**A table of electron affinity, ionisation energy and minimum direct gap for films with (100) faces**

The 10 films with (100) faces in the table were treated with r2SCAN+D3(BJ) in VASP, and their electron affinity, ionisation energy and minimum direct gap are given as calculated. Geometries come from a separate, earlier relaxation with PBE.

```
crystal,crystal structure,film,electron affinity (eV),ionisation energy (eV),minimum direct gap (eV)
CdHg4Se5(100),I-4m2,8.9 Å,4.78,5.7,0.9
SnSiO4(100),I-4,8.0 Å,5.23,8.8,3.6
SiO2(100),rutile,12.7 Å,3.69,9.0,5.3
Al2GaAs2N(100),Imm2,5.7 Å,4.50,5.4,1.0
AgInTe2(100),P-42_1m,14.7 Å,4.23,5.4,1.1
In3SbP2(100),I-4m2,4.4 Å,3.64,4.9,1.3
Al3AsP2(100),I-4m2,9.9 Å,4.59,5.8,1.4
CdSO4(100),Pmn2_1,13.2 Å,4.62,8.0,3.7
In2AsP(100),Pmn2_1,8.6 Å,4.00,5.3,1.3
MgH2(100),rutile,9.0 Å,2.39,6.4,4.3
```

No crystal in the table exceeds SiO2(100) in minimum direct gap, at 5.3 eV, and none falls below CdHg4Se5(100), at 0.9 eV. Ordered by ionisation energy, the crystals fall roughly into the same order of minimum direct gap. Compared with In3SbP2(100), CdHg4Se5(100) has a higher ionisation energy (5.7 eV against 4.9 eV) but a smaller minimum direct gap (0.9 eV against 1.3 eV), contrary to the trend. SnSiO4(100) and MgH2(100) also break the trend: the ionisation energy of SnSiO4(100) is higher, at 8.8 eV compared with 6.4 eV, yet its minimum direct gap is smaller, at 3.6 eV compared with 4.3 eV. Splitting the table into the 3 crystals that contain oxygen and the rest gives a mean minimum direct gap of 4.2 eV for the first group and 1.6 eV for the second.